## Crystals that contain iron: net spin moment per atom and density of states near the Fermi level from calculation

This table reports the net spin moment per atom and density of states near the Fermi level of 6 crystals that contain iron, calculated with r2SCAN+rVV10 using the unnamed code. For every crystal, the structure entering these calculations had first been relaxed with PBEsol.

```
crystal           net moment per atom (μB)  DOS within 0.2 eV of the Fermi level (states/eV per atom)
MnFe4Co5 (P2/m)                      2.197                                                       0.86
MnFe4Pd5 (P2/m)                      1.813                                                       0.58
MnFe4Pt5 (P2/m)                      1.830                                                       0.58
MnFe4Ni5 (P2/m)                      1.789                                                       0.56
FeMoSi2 (P2_1)                       0.450                                                       0.55
KLaTaFeO6 (P4mm)                     0.474                                                       0.09
```

Moving to entries with a larger net spin moment per atom, one usually finds that the density of states near the Fermi level is higher as well. One deviation concerns KLaTaFeO6 and FeMoSi2, where the net spin moment per atom is larger for KLaTaFeO6 (0.474 μB, compared with 0.450 μB for FeMoSi2) but the density of states near the Fermi level of KLaTaFeO6 (0.09 states/eV per atom) is lower than that of FeMoSi2 (0.55 states/eV per atom). The lowest density of states near the Fermi level is found for KLaTaFeO6 (0.09 states/eV per atom), the highest density of states near the Fermi level for MnFe4Co5 (0.86 states/eV per atom).